## Density, mean nearest-neighbour distance and formation energy of crystals that contain molybdenum

The following 12 crystals that contain molybdenum were calculated with r2SCAN+D3(BJ) in GPAW, and the table reports their density, mean nearest-neighbour distance and formation energy.

| crystal | density (g/cm³) | mean nearest-neighbour distance (Å) | formation energy (eV/atom) |
|---|---|---|---|
| CdMoTeO6 (P-42_1m) | 5.782 | 1.8518 | −1.70 |
| ReMoS4 (Pm) | 6.430 | 2.3766 | −0.77 |
| TiMoS4 (P-6m2) | 4.088 | 2.4136 | −1.23 |
| NbW2MoS8 (P3m1) | 6.171 | 2.4188 | −1.08 |
| MoSeS (P-3m1) | 6.002 | 2.4447 | −0.91 |
| Mo4TeSe3S4 (Pm) | 6.166 | 2.4579 | −0.84 |
| WMoSe3S (P3m1) | 7.687 | 2.4871 | −0.77 |
| MoTeS (R3m) | 6.744 | 2.5169 | −0.65 |
| WMoP2I2 (Pmc2_1) | 7.289 | 2.5271 | −0.03 |
| TiMoTe2S2 (P3m1) | 5.805 | 2.5286 | −0.85 |
| NbW2MoSe8 (Pmm2) | 7.918 | 2.5328 | −0.75 |
| WMo3Te7S (Pm) | 7.842 | 2.6752 | −0.31 |

Of all entries, NbW2MoSe8 shows the highest density (7.918 g/cm³). At the other end stands TiMoS4, with 4.088 g/cm³. The densities and formation energies broadly follow each other: where the density is higher, the formation energy is mostly higher too. A case that does not fit is the comparison of NbW2MoSe8 (density 7.918 g/cm³, formation energy −0.75 eV/atom) with WMoP2I2 (density 7.289 g/cm³, formation energy −0.03 eV/atom), where the higher density is accompanied by a lower formation energy.